Calculations with r2SCAN+rVV10 in the unnamed code provide the band gap and mean nearest-neighbour distance of 6 crystals that contain calcium, which are set out in the table below. It should be kept in mind that the mean atomic mass is determined by the formula and is not an outcome of the calculations.

```
crystal	band gap (eV)	mean atomic mass (u)	mean nearest-neighbour distance (Å)
BaCaTi2O6 (Pmm2)	2.5	36.91	2.0275
Ba2CaTi4PbO12 (Fmm2)	2.6	45.27	2.0264
CaZrAl2O6 (R32)	4.2	28.13	1.9284
SrCaF4 (P4/mmm)	7.5	33.95	2.3960
SrCaF4 (P4/nmm)	7.6	33.95	2.4094
CaF2 (fluorite)	8.0	26.02	2.3458
```

As a rough tendency, rather than a strict rule, the band gap is smaller for those crystals whose mean atomic mass is higher. The comparison between SrCaF4 (P4/nmm) and CaZrAl2O6 does not fit this picture. The mean atomic mass of SrCaF4 (P4/nmm) is 33.95 u, higher than the 28.13 u of CaZrAl2O6, but the band gap of SrCaF4 (P4/nmm) is larger, at 7.6 eV compared with 4.2 eV. These results say nothing about whether each crystal can be made in practice, and some of the structures considered are purely hypothetical.